Calculated minimum optical phonon frequencies of crystals of space group Cm

The table below lists the minimum optical phonon frequencies of 8 crystals of space group Cm, as calculated with MACE-MPA-0+D3(BJ) in MACE. The mean atomic mass is obtained from the formula, not from the computational results.

```
crystal,min. optical phonon at Γ (cm⁻¹),mean atomic mass (u)
Lu4S5O,58,87.62
W4Te3Se5,22,126.08
Al6SbAs2P3,61,43.87
Cd4HgTe5,23,128.82
Cd4HgSe5,22,104.51
Ga3Te2Se,37,90.56
Cd4HgS5,27,81.05
Ga5AsP4,77,54.74
```

Descending one group, as in Cd4HgS5 27 cm⁻¹, Cd4HgSe5 22 cm⁻¹, Cd4HgTe5 23 cm⁻¹, the minimum optical phonon frequency neither rises nor falls consistently. As a rule, those crystals whose mean atomic mass is higher have a minimum optical phonon frequency that is lower.

Not every crystal fits. Cd4HgTe5 has a higher mean atomic mass than Cd4HgSe5 (128.82 u against 104.51 u), but a higher minimum optical phonon frequency (23 cm⁻¹ against 22 cm⁻¹). For the 3 crystals that contain cadmium, the minimum optical phonon frequency averages 24 cm⁻¹. The other crystals have a mean value of 51 cm⁻¹.